For 9 crystals that contain rubidium, band gaps were calculated with VASP at the HSEsol level, and the results are collected below. Relaxation of the structures had been done with PBE before this step. Mean atomic masses were taken from the formulas, not from the calculations.

```
crystal	structure	band gap (eV)	mean atomic mass (u)
RbCl	rock salt	6.0	60.5
Rb2BrCl	P4mm	5.1	71.6
Rb2LiFeF6	P-3m1	4.9	34.8
RbI	CsCl type	4.2	106.2
RbKLa2Te4	C2/m	2.3	114.1
RbCuTe	P4/nmm	1.4	92.2
CsRbHf2Cu2N4	I-42m	1.2	75.8
Rb2SnI4Br2	Imm2	1.1	106.3
RbKAu2	Heusler	0.2	129.6
```

Where the mean atomic mass is higher, the band gap is usually smaller. For RbI and CsRbHf2Cu2N4, things go the other way: RbI leads in mean atomic mass with 106.2 u against 75.8 u, but its band gap is larger, at 4.2 eV compared with 1.2 eV. The largest band gap in the table belongs to RbCl, at 6.0 eV, and the smallest to RbKAu2, at 0.2 eV. Calculations of this kind do not show whether all of these crystals can be made, and some exist only on paper.